Included here are 17 crystals that contain platinum, each with its minimum optical phonon frequency, formation energy, Poisson's ratio and mean nearest-neighbour distance. The calculations were carried out in UPET at the PET-MAD-S 1.6 level.

| crystal | structure | min. optical phonon at Γ (cm⁻¹) | formation energy (eV/atom) | Poisson's ratio | mean nearest-neighbour distance (Å) |
|---|---|---|---|---|---|
| HfPtSi | half-Heusler | 183 | -1.0859 | 0.327 | 2.626 |
| Al3CuPt | P3m1 | 125 | -0.6698 | 0.234 | 2.478 |
| NbPtRh2 | P4/mmm | 114 | -0.6681 | 0.274 | 2.744 |
| LiCdPtSn | F-43m | 113 | -0.5186 | 0.351 | 2.822 |
| InPt3 | Cu3Au type | 104 | -0.4396 | 0.340 | 2.839 |
| NbAlPtRu | P4mm | 95 | -0.6955 | 0.352 | 2.623 |
| Pt4Te3SeS4 | R3m | 71 | -0.4474 | 0.309 | 2.483 |
| TiPtGe2 | Pmn2_1 | 71 | -0.4844 | 0.309 | 2.566 |
| NbPtIrRu | P4mm | 69 | -0.2042 | 0.339 | 2.695 |
| Sr2AgPt | R3m | 66 | -0.4977 | 0.330 | 2.961 |
| PdPtSi2 | Pmn2_1 | 60 | -0.6188 | 0.304 | 2.430 |
| Pd2Pt2Si3Ge | Pm | 59 | -0.5770 | 0.309 | 2.441 |
| Nb3AgPtW3 | Pmmm | 53 | 0.0824 | 0.357 | 2.770 |
| BaPtSn | P2_13 | 43 | -0.9624 | 0.370 | 2.822 |
| La3Pt3Sb4 | I-43d | 41 | -1.2319 | 0.304 | 2.877 |
| Hf2Pt2SeS7 | Cm | 35 | -1.0331 | 0.263 | 2.447 |
| LaPtSb | P-6m2 | 35 | -1.3008 | 0.351 | 2.885 |

Within this table, minimum optical phonon frequency and formation energy show no clear relationship.